Here you find 10 point defects in crystals that contain antimony with their distance to the site's neighbours, substitution energy and change in volume per atom, all calculated with PBE+D3(BJ) using CP2K.

```
crystal,crystal structure,defect,mean distance to neighbours (Å),substitution energy (eV),change in volume (%)
Al2GaSb3,P3m1,"P-doped, cell of 24 atoms",2.4486,-0.30,-2.840
Al2SbAs,P-4m2,"Ge-doped, cell of 32 atoms",2.6407,1.28,0.672
Ga3SbAs2,I-4m2,"In-doped, cell of 30 atoms",2.6448,0.25,1.450
Ga4BiSb3,P-4m2,"Zn-doped, cell of 32 atoms",2.6817,0.29,-0.406
In3Sb2P,P3m1,"Cd-doped, cell of 24 atoms",2.7227,0.43,-0.735
Ga3Sb2As,Imm2,"In-doped, cell of 30 atoms",2.7368,0.18,1.336
BiSb3Te5S,R3m,"As-doped, cell of 40 atoms",2.7939,0.72,-1.385
Bi5Sb3,R3m,"As-doped, cell of 32 atoms",2.8502,0.12,-0.832
Sb4Te5Se,R-3m,"Pb-doped, cell of 30 atoms",3.1067,-0.20,0.307
In2BiSbTe6,Cm,"Pb-doped, cell of 30 atoms",3.1523,0.33,0.423
```

Of all entries, Ge-doped Al2SbAs has the highest substitution energy, at 1.28 eV, and P-doped Al2GaSb3 the lowest, at -0.30 eV. Change in volume per atom does not follow substitution energy here in any way I can make out.